# Change in volume per atom and distance to the site's neighbours of point defects in crystals that contain palladium

With SevenNet-l3i5 in SevenNet, the change in volume per atom and distance to the site's neighbours were calculated for 7 point defects in crystals that contain palladium. The table collects the results.

```
crystal	crystal structure	defect	change in volume (%)	mean distance to neighbours (Å)
SrPd3O4	Pm-3n	N-doped, cell of 32 atoms	-0.218	1.993
MnCoNiPd	Pmmm	25% Zn	1.393	2.664
Ni4Pd3	R-3m	16.7% Li	-2.071	2.608
PdPt	P4/mmm	6.25% Fe, −0.75% biaxial strain in the (001) plane	-0.798	2.768
PdPtSi	I-4m2	Ge-doped, cell of 24 atoms	0.933	2.544
Cs4PdPtC4	P-3m1	Cu-doped, cell of 40 atoms	-0.600	1.919
Co3PdSi4	R3	12.5% Ga	1.667	2.663
```

Sorting the entries by change in volume per atom does not put them in any recognisable order of distance to the site's neighbours. Of all entries, PdPt with 6.25% Fe has the largest distance to the site's neighbours (2.768 Å) and Cu-doped Cs4PdPtC4 the smallest (1.919 Å).